### The maximum atomic spin moment, substitution energy and maximum gap near the Fermi level of zinc-doped crystals from calculation

The table lists the maximum atomic spin moment, substitution energy and maximum gap near the Fermi level of 12 zinc-doped crystals. I calculated all values with PBE in Quantum ESPRESSO.

| crystal | crystal structure | defect | max. spin moment of an atom (μB) | substitution energy (eV) | max. gap near the Fermi level (eV) |
|---|---|---|---|---|---|
| AlNi2SbO6 | R3 | Zn-doped, cell of 40 atoms | 1.470 | 4.3 | 0.9 |
| Ga2CdO4 | spinel | Zn-doped, cell of 28 atoms | 0.130 | 2.7 | 1.2 |
| GaInO3 | R32 | Zn-doped, cell of 40 atoms | 0.088 | 2.0 | 1.4 |
| Ga2O3 | R-3c | Zn-doped, cell of 40 atoms | 0.101 | 2.9 | 2.3 |
| Li2Al3AgO6 | C2/m | Zn-doped, cell of 36 atoms | 0.237 | 4.9 | 2.3 |
| Sc2CdS4 | I-4 | Zn-doped, cell of 35 atoms | 0.095 | 4.1 | 2.4 |
| KAuCl4 | P2_1/c | Zn-doped, cell of 24 atoms | 0.154 | −0.7 | 2.4 |
| NaLiN2O6 | R-3 | Zn-doped, cell of 40 atoms | 0.049 | 3.2 | 2.7 |
| LaGaO3 | R-3c | Zn-doped, cell of 30 atoms | 0.116 | 2.8 | 3.3 |
| ScGaO3 | R-3 | Zn-doped, cell of 40 atoms | 0.090 | 7.0 | 3.9 |
| LiF | I4/mmm | Zn-doped, +0.5% biaxial strain in the (001) plane, cell of 32 atoms | 0.221 | 5.3 | 5.1 |
| Al2O3 | R-3c | Zn-doped, cell of 40 atoms | 0.117 | 6.0 | 5.3 |

There is no clear trend linking the maximum gap near the Fermi level to the maximum atomic spin moment in these results. The largest maximum atomic spin moment in the table belongs to Zn-doped AlNi2SbO6 (1.470 μB), the smallest to Zn-doped NaLiN2O6 (0.049 μB). The defects carry no charge, and each energy is for exchange of atoms with the pure elements.